Survey of density and mean nearest-neighbour distance across crystals of space group P3m1 that contain oxygen

Calculations with rigid-ion Morse in LAMMPS 22 Jul 2025 provided the density and mean nearest-neighbour distance of 10 crystals of space group P3m1 that contain oxygen, which are presented in the following table. It should be added that the mean atomic mass follows from the formula alone and is not an outcome of the calculations.

```
crystal,density (g/cm³),mean nearest-neighbour distance (Å),mean atomic mass (u)
TiSi3O8,1.95,1.619,21.68
TiSi2SnO8,2.28,1.648,29.23
ZrSiGe2O8,2.41,1.696,32.71
TiSiSn2O8,2.52,1.731,36.78
ZrSiSn2O8,2.53,1.794,40.39
ZrSn3O8,2.65,1.925,47.95
MnZn5O6,5.52,1.970,39.82
Mg3MnZn2O6,4.02,1.983,29.55
Mg5CoO6,3.17,1.985,23.04
CaZn2O3,4.40,1.995,36.47
```

Crystals with a larger mean nearest-neighbour distance tend to have a higher density as well, although the trend is not without exceptions. An exception is Mg5CoO6. Its mean nearest-neighbour distance (1.985 Å) is larger than that of MnZn5O6 (1.970 Å), yet its density, 3.17 g/cm³, is lower than the 5.52 g/cm³ of MnZn5O6. With mean nearest-neighbour distance values of 1.970 Å and 1.985 Å, MnZn5O6 and Mg5CoO6 are almost indistinguishable in this respect, whereas their density values, 5.52 g/cm³ and 3.17 g/cm³, are clearly distinct.